# Calculated minimum optical phonon frequency, formation energy, mean nearest-neighbour distance and basal-plane lattice thermal conductivity at 300 K of crystals of space group P3m1

This table covers 6 crystals of space group P3m1. For each crystal it gives the minimum optical phonon frequency, formation energy, mean nearest-neighbour distance and basal-plane lattice thermal conductivity at 300 K. The values come from calculations with PET-OMAD-S, run in UPET.

| crystal | min. optical phonon at Γ (cm⁻¹) | formation energy (eV/atom) | mean nearest-neighbour distance (Å) | basal-plane lattice thermal conductivity at 300 K (W/(m K)) |
|---|---|---|---|---|
| Cd6Te3Se2S | 19 | -0.45 | 2.66 | 3 |
| Ga6Sb2AsP3 | 34 | -0.24 | 2.42 | 16 |
| AlGa3Sb4 | 35 | -0.12 | 2.65 | 24 |
| InAlSb2 | 40 | -0.08 | 2.71 | 11 |
| CdZnS2 | 54 | -0.70 | 2.37 | 7 |
| Al2GaN3 | 144 | -1.18 | 1.90 | 153 |

The highest formation energy belongs to InAlSb2. The lowest formation energy belongs to Al2GaN3. In most cases, the crystal with the higher formation energy also has the larger mean nearest-neighbour distance. Compare Ga6Sb2AsP3 with Cd6Te3Se2S. The formation energy is higher for Ga6Sb2AsP3 (-0.24 eV/atom against -0.45 eV/atom). The mean nearest-neighbour distance is smaller for Ga6Sb2AsP3 (2.42 Å against 2.66 Å). This runs against the tendency. The 3 crystals that contain antimony have a mean formation energy of -0.15 eV/atom. The remaining crystals have a mean of -0.78 eV/atom.